### Computed change in volume per atom and density of states near the Fermi level for point defects in crystals that contain aluminium

Calculations with PBEsol, run in VASP, supply the change in volume per atom and density of states near the Fermi level of the 8 point defects in crystals that contain aluminium in the table.

| crystal | crystal structure | defect | change in volume (%) | DOS within 0.4 eV of the Fermi level (states/eV per atom) |
|---|---|---|---|---|
| Al4CuRu | I422 | Ga-doped, cell of 24 atoms | 0.1 | 0.5 |
| Zr2Al4C5 | R-3m | 25% In | 5.4 | 0.2 |
| Li3MgAl4 | P-4m2 | Ag-doped, cell of 32 atoms | 0.6 | 0.3 |
| Al6NiPt3 | P3m1 | 16.7% Hg | 4.7 | 0.3 |
| Li2AlAuAs2 | R3m | 25% Cd | 9.3 | 0.2 |
| ThCr4Al8 | I4/mmm | 25% Co | -0.4 | 0.7 |
| Ti3Nb3Al2C4 | P-3m1 | 16.7% Hf | 1.6 | 0.3 |
| Al3Ni2Cu | P4mm | Mn-doped, cell of 24 atoms | 0.1 | 0.4 |

ThCr4Al8 with 25% Co has the smallest change in volume per atom of the set and Li2AlAuAs2 with 25% Cd the largest, with -0.4 % and 9.3 %. As a rule, the crystals with the larger change in volume per atom show the lower density of states near the Fermi level.